## Substitution energy and distance to the site's neighbours of lithium-doped crystals

For 15 lithium-doped crystals, the substitution energy and distance to the site's neighbours were calculated with PBEsol. The calculations were done in the unnamed plane-wave code. The table shows the results.

\begin{tabular}{lrrrr}
\hline
crystal & crystal structure & defect & substitution energy (eV) & mean distance to neighbours (Å) \\
\hline
Mg4Pd3 & R-3 & Li-doped, cell of 28 atoms & 1.07 & 2.9808 \\
AuSn & NiAs type & Li-doped, cell of 32 atoms & -0.38 & 2.7967 \\
ZrTiCu2 & Cm & Li-doped, cell of 24 atoms & 1.04 & 2.7456 \\
Cu3Ge & P6\_3/mmc & Li-doped, cell of 24 atoms & -0.55 & 2.5883 \\
InCuSe2 & I-42d & Li-doped, cell of 40 atoms & -0.30 & 2.5015 \\
MgZn4Se4S & R3m & Li-doped, cell of 30 atoms & 0.20 & 2.4800 \\
Zn3Ga2Se6 & R3 & Li-doped, cell of 33 atoms & 0.15 & 2.4619 \\
Ca2NiH4 & Cmmm & Li-doped, cell of 28 atoms & 0.82 & 2.4392 \\
NaMgBO3 & C2/c & Li-doped, cell of 36 atoms & -0.05 & 2.4097 \\
Cs4CdAsP & R3m & Li-doped, cell of 28 atoms & 0.73 & 2.3968 \\
NbN & WC type & Li-doped, cell of 36 atoms & 2.20 & 2.2784 \\
MgSnO3 & R-3 & Li-doped, cell of 40 atoms & 3.94 & 2.2062 \\
Zn3N2 & Ia-3 & Li-doped, cell of 40 atoms & -0.52 & 2.1276 \\
IrO2 & P4\_2/mnm & Li-doped, cell of 24 atoms & -1.51 & 2.0039 \\
CoPtO2 & R-3m & Li-doped, cell of 28 atoms & -1.35 & 1.9425 \\
\hline
\end{tabular}

I could not find a clear trend between the substitution energy and the distance to the site's neighbours in this table. I split the table into two groups. The 4 crystals that contain oxygen have a mean distance to the site's neighbours of 2.1406 Å. For the rest, the mean is 2.5270 Å. Of all crystals in the table, Li-doped Mg4Pd3 has the largest distance to the site's neighbours, at 2.9808 Å. Li-doped CoPtO2 has the smallest distance to the site's neighbours, at 1.9425 Å. The defects are neutral. Their energies are for atoms exchanged with the pure elements.